# Point defects in crystals that contain oxygen: calculated maximum gap near the Fermi level and maximum atomic spin moment

For 13 point defects in crystals that contain oxygen, the maximum gap near the Fermi level and maximum atomic spin moment were calculated with r2SCAN+rVV10 using the unnamed plane-wave code and are given below. The geometries were taken from an earlier relaxation with r2SCAN.

```
crystal     crystal structure                                             defect  max. gap near the Fermi level (eV)  max. spin moment of an atom (μB)
Na2SO4                   Fddd                         Cl-doped, cell of 28 atoms                                2.89                             0.128
ZrTiPb2O6                P4mm                         In-doped, cell of 30 atoms                                0.86                             0.164
PbSb2S3O3                  Cm                       Sb vacancy, cell of 26 atoms                                0.76                             0.223
CaMoO4                 I4_1/a                         Sc-doped, cell of 48 atoms                                3.29                             0.228
GeBi2O5                Cmc2_1                   F interstitial, cell of 33 atoms                                2.65                             0.256
NbSbO4                 Pna2_1                  Nb interstitial, cell of 49 atoms                                0.79                             0.278
MgZnO2                   C2/m                         Au-doped, cell of 24 atoms                                0.51                             0.467
Li2CuWMoO8                 P1  Cu-on-Li antisite (site 2 of 2), cell of 26 atoms                                0.91                             0.513
MgO                  wurtzite                                            4.17% N                                1.95                             0.617
BiVO4                  I4_1/a           far pair of Cl dopants, cell of 24 atoms                                1.37                             0.697
LiNbO3                    R3c                          Y-doped, cell of 40 atoms                                2.54                             0.739
HfSn3O8                  C222         Sn vacancy (site 1 of 2), cell of 35 atoms                                2.04                             0.757
LuScSi2O7                  C2                       Si vacancy, cell of 32 atoms                                3.44                             0.871
```

A plot of the maximum gap near the Fermi level against the maximum atomic spin moment would show no clear trend for this set. The largest maximum gap near the Fermi level belongs to the Si vacancy in LuScSi2O7 (3.44 eV). The smallest belongs to Au-doped MgZnO2 (0.51 eV).